Table of maximum atomic spin moment and ionisation energy for sheets that contain chlorine

The table lists maximum atomic spin moment and ionisation energy for 7 sheets that contain chlorine, calculated with r2SCAN+rVV10 in VASP 6.6.1. All geometries come from a prior relaxation with rev-vdW-DF2.

```
crystal	max. spin moment of an atom (μB)	ionisation energy (eV)
TiCl3	0.90	5.585
Ni2BrCl3	1.57	6.887
VClO	1.87	5.597
Ag2ReCl6	2.46	6.722
CrClO	2.91	6.412
CrCl3	2.95	7.369
MnCdCl4	4.54	6.977
```

The ionisation energy and the maximum atomic spin moment tend to increase together across the table. Ni2BrCl3 and CrClO go against this: Ni2BrCl3 has the higher ionisation energy (6.887 eV against 6.412 eV), yet its maximum atomic spin moment is smaller, 1.57 μB against 2.91 μB. The maximum atomic spin moment ranges from 0.90 μB for TiCl3 to 4.54 μB for MnCdCl4.